The following table gives the lattice parameter c and mean nearest-neighbour distance for 6 crystals of space group P3_221 that contain oxygen. The values are results of r2SCAN calculations run in VASP.

| crystal | c (Å) | mean nearest-neighbour distance (Å) |
|---|---|---|
| HfO2 | 6.7295 | 1.9366 |
| SiO2 | 5.4227 | 1.6125 |
| TiO2 | 6.2801 | 1.8116 |
| SnO2 | 6.2411 | 1.9503 |
| CO2 | 4.5917 | 1.3936 |
| GeO2 | 5.6865 | 1.7460 |

In general, the lattice parameter c is larger where the mean nearest-neighbour distance is larger. A counterexample is provided by SnO2 and HfO2. The former has the larger mean nearest-neighbour distance, 1.9503 Å as opposed to 1.9366 Å, but the smaller lattice parameter c, 6.2411 Å as opposed to 6.7295 Å. The lattice parameter c ranges from 4.5917 Å for CO2 to 6.7295 Å for HfO2.